Results for crystals of three elements: effective electron mass and effective hole mass

The table lists the effective electron mass and effective hole mass of 9 crystals of three elements, which we calculate with PBEsol+D3(BJ) in GPAW. We relax the crystal structures with PBE+D3(BJ) before these calculations. We take the mean atomic mass from the formula, not from the calculations.

```
crystal	mean atomic mass (u)	electron mass (mₑ)	hole mass (mₑ)
MgZnCl4 (P2/m)	39	0.53	1.40
Au2IBr (I4_1md)	150	0.50	1.02
Hg3TeS2 (C2)	132	0.48	0.82
ZnSnO2 (P4/nmm)	54	0.37	0.64
ZnSnO2 (P4mm)	54	0.33	1.23
Rb5PBr2 (P4/mmm)	77	0.24	1.94
Ga4Se3S (P3m1)	68	0.13	0.24
Ga3InSe4 (P3m1)	80	0.08	0.15
GaInSe2 (P-3m1)	86	0.07	0.12
```

We see effective electron mass and effective hole mass move together in most rows: a crystal with a larger effective electron mass usually has a larger effective hole mass. Au2IBr and Rb5PBr2 go against this tendency. The effective electron mass of Au2IBr is larger (0.50 mₑ against 0.24 mₑ), yet its effective hole mass is smaller (1.02 mₑ against 1.94 mₑ). The effective hole mass ranges from 0.12 mₑ for GaInSe2 to 1.94 mₑ for Rb5PBr2.